Results for crystals of space group Immm: density, minimum optical phonon frequency and band gap

For 11 crystals of space group Immm I calculated the density, minimum optical phonon frequency and band gap with PBEsol, using Quantum ESPRESSO. The results are in the table.

```
crystal  density (g/cm³)  min. optical phonon at Γ (cm⁻¹)  band gap (eV)
PtRu2             15.880                            130.2          0.000
Hf2SeN2            8.918                             46.4          1.971
Cd2HgF6            7.397                             75.7          1.795
SiGe3O8            5.731                            164.7          2.280
MgSn2S3            4.522                             44.1          0.000
Sc2BN3             4.139                           -559.1          0.209
Sr2CaF6            4.047                            114.8          6.923
TiAl2              3.536                            221.0          0.000
CaS2               2.562                            120.5          0.000
NaO                2.446                            189.1          1.886
LiC                1.383                            290.8          3.165
```

I could not see any clear link between the band gap and the minimum optical phonon frequency in these results. Any phonon frequency listed as negative was really an imaginary frequency, and that told us the structure was not stable in this form.